# Table of band gaps for crystals of space group Fm-3m

Below are the band gaps of 9 crystals of space group Fm-3m. They were calculated, not measured. The method was r2SCAN0, and the program was VASP 6.6.1. The geometries come from a prior relaxation with r2SCAN. The mean atomic mass is not a result of the calculations. It follows from the formula.

```
crystal    band gap (eV)  mean atomic mass (u)
Rb2TeI6             2.67                 117.8
Rb2SnI6             1.68                 116.8
Rb2TeBr6            3.45                  86.4
Rb2SnBr6            3.28                  85.5
ZrTiPb2O6           4.89                  64.9
Rb2TeCl6            4.23                  56.8
Rb2SnCl6            4.90                  55.8
Rb2ZrCl6            5.97                  52.8
Rb2SnF6             9.23                  44.8
```

The band gap ranges from 1.68 eV for Rb2SnI6 to 9.23 eV for Rb2SnF6. Where the mean atomic mass is higher, the band gap is mostly smaller. An exception appears with Rb2TeI6 and Rb2SnI6. With 117.8 u, Rb2TeI6 has the higher mean atomic mass, while Rb2SnI6 has 116.8 u. The band gap of Rb2TeI6, 2.67 eV, is larger than the 1.68 eV of Rb2SnI6.